The table below lists the density of states near the Fermi level and work function of 10 films that contain gold, calculated with WC in GPAW 26.7.0. The crystal structures used in these calculations had previously been relaxed with PBEsol.

```json
[
  {"crystal": "TiAu2(001)", "crystal structure": "–", "film": "13 Å, Au at the surface", "DOS within 0.2 eV of the Fermi level (states/eV per atom)": 1.05, "work function (eV)": 5.252},
  {"crystal": "ZrAgAu(110)", "crystal structure": "–", "film": "10 Å, Ag at the surface", "DOS within 0.2 eV of the Fermi level (states/eV per atom)": 0.75, "work function (eV)": 4.434},
  {"crystal": "Ti3Au4Hg2(001)", "crystal structure": "–", "film": "13 Å, Hg at the surface", "DOS within 0.2 eV of the Fermi level (states/eV per atom)": 0.69, "work function (eV)": 4.562},
  {"crystal": "ZrAuPd(110)", "crystal structure": "–", "film": "10 Å, Pd at the surface", "DOS within 0.2 eV of the Fermi level (states/eV per atom)": 0.57, "work function (eV)": 4.192},
  {"crystal": "Zn2AgAu(110)", "crystal structure": "Heusler", "film": "4.4 Å", "DOS within 0.2 eV of the Fermi level (states/eV per atom)": 0.51, "work function (eV)": 4.531},
  {"crystal": "AgAuPd(0001)", "crystal structure": "–", "film": "14 Å, Pd at the surface", "DOS within 0.2 eV of the Fermi level (states/eV per atom)": 0.46, "work function (eV)": 5.321},
  {"crystal": "In3AuSn(010)", "crystal structure": "Cm", "film": "5.2 Å", "DOS within 0.2 eV of the Fermi level (states/eV per atom)": 0.43, "work function (eV)": 4.196},
  {"crystal": "Mg2Al3Ga5Au5(110)", "crystal structure": "–", "film": "11 Å, Mg at the surface", "DOS within 0.2 eV of the Fermi level (states/eV per atom)": 0.38, "work function (eV)": 4.215},
  {"crystal": "Au3Pd(100)", "crystal structure": "I4/mmm", "film": "6.1 Å", "DOS within 0.2 eV of the Fermi level (states/eV per atom)": 0.34, "work function (eV)": 5.221},
  {"crystal": "AgAu2(0001)", "crystal structure": "–", "film": "14 Å, Au at the surface", "DOS within 0.2 eV of the Fermi level (states/eV per atom)": 0.28, "work function (eV)": 5.081}
]
```

Of the crystals in the table, TiAu2(001) has the highest density of states near the Fermi level (1.05 states/eV per atom) and AgAu2(0001) the lowest (0.28 states/eV per atom). For the crystals considered here, the density of states near the Fermi level and the work function vary largely independently of each other.